Listed below are 7 crystals that contain selenium with their density, volume per atom and effective hole mass. These are calculated values, obtained with rev-vdW-DF2 in Quantum ESPRESSO 7.5. The mean atomic mass follows from the formula alone and was not calculated.

```
crystal      structure  density (g/cm³)  mean atomic mass (u)  volume per atom (Å³)  hole mass (mₑ)
Ge4Te2SeS           Cm              5.4                  82.1                 25.24           0.309
Ca2Bi2Se5        P-3m1              5.9                  99.2                 27.78           0.365
ZrPtSnSe6           R3              6.5                  97.6                 24.92           0.406
Sn4TeSe2S           Pm              5.8                  99.1                 28.36           0.499
W2Mo2Te5Se3       P3m1              8.4                 119.5                 23.73           0.725
W2Te2SeS          P3m1              9.2                 122.3                 22.14           0.922
Mo2TeSe2S           Pm              6.7                  84.9                 21.11           1.133
```

The effective hole mass is largest for Mo2TeSe2S and smallest for Ge4Te2SeS, at 1.133 mₑ and 0.309 mₑ. Crystals with a higher density tend, on the whole, to have a larger effective hole mass as well. For Ca2Bi2Se5 and Sn4TeSe2S the tendency is reversed. The density is 5.9 g/cm³ for Ca2Bi2Se5 and 5.8 g/cm³ for Sn4TeSe2S, while the effective hole mass is 0.365 mₑ and 0.499 mₑ, so that the effective hole mass of Ca2Bi2Se5 is smaller despite its higher density.

Calculations of this kind do not show whether all of these crystals can actually be made, and some of them exist only on paper.